## Calculated band gap and effective hole mass of crystals that contain sulfur

We calculated the band gap and effective hole mass of 8 crystals that contain sulfur with AM05, running SIESTA, and the values are set out in the table below. Before these calculations, the structures had been relaxed with a different method, r2SCAN. The mean atomic mass was not a result of the calculations. It followed directly from the formula.

```
crystal,structure,band gap (eV),mean atomic mass (u),hole mass (mₑ)
LaScB2S6,R-3,1.831,39.8,0.684
Ba3SeS2,P-3m1,2.280,92.5,0.534
Sr3SeS2,P-3m1,2.413,67.7,0.516
Ca3SeS2,P-3m1,2.144,43.9,0.478
Ta2S5,C2/c,0.343,74.6,0.404
Zn2Cd3Se2S3,R3m,0.893,72.2,0.354
Cd5SeS4,Cm,1.060,76.9,0.293
ZnCd5Se3S3,P3m1,0.840,80.0,0.268
```

Crystals with a larger effective hole mass tended to have a larger band gap as well. An exception was found in LaScB2S6 and Sr3SeS2. Although the effective hole mass was larger for LaScB2S6 (0.684 mₑ) than for Sr3SeS2 (0.516 mₑ), the band gap of LaScB2S6 was smaller: 1.831 eV against 2.413 eV. The 3 crystals that contain cadmium had a mean effective hole mass of 0.305 mₑ, the others one of 0.523 mₑ. The effective hole mass increased step by step along the series Ca3SeS2 0.478 mₑ, Sr3SeS2 0.516 mₑ, Ba3SeS2 0.534 mₑ, in which one element moved down its group and nothing else changed. Among the crystals of the table, LaScB2S6 had the largest effective hole mass, at 0.684 mₑ, and ZnCd5Se3S3 the smallest, at 0.268 mₑ.